Maximum atomic spin moment and band gap across a set of crystals of three elements

Using the unnamed code with PBEsol0, the maximum atomic spin moment and band gap were calculated for 7 crystals of three elements, and the results are collected in the table below. For the relaxation of the crystal structures, PBEsol was used, a different method from the one behind these values. The mean atomic mass is included for comparison. It is found from the formula rather than from the calculations.

| crystal | mean atomic mass (u) | max. spin moment of an atom (μB) | band gap (eV) |
|---|---|---|---|
| InFeO3 (R32) | 44 | 3.978 | 4.40 |
| GaFeO3 (R32) | 35 | 3.928 | 4.49 |
| MgCr2O4 (I4_1/amd) | 27 | 2.443 | 5.17 |
| Ta2NiO6 (P-1) | 57 | 1.687 | 4.77 |
| ScFeO3 (R32) | 30 | 3.947 | 4.76 |
| V2NiO6 (P-1) | 29 | 1.639 | 3.51 |
| ZnCr2O4 (I4_1/amd) | 33 | 2.436 | 4.96 |

Comparing the mean atomic mass with the maximum atomic spin moment does not show a clear pattern in this table. Among these crystals, the maximum atomic spin moment is largest for InFeO3 (3.978 μB) and smallest for V2NiO6 (1.639 μB).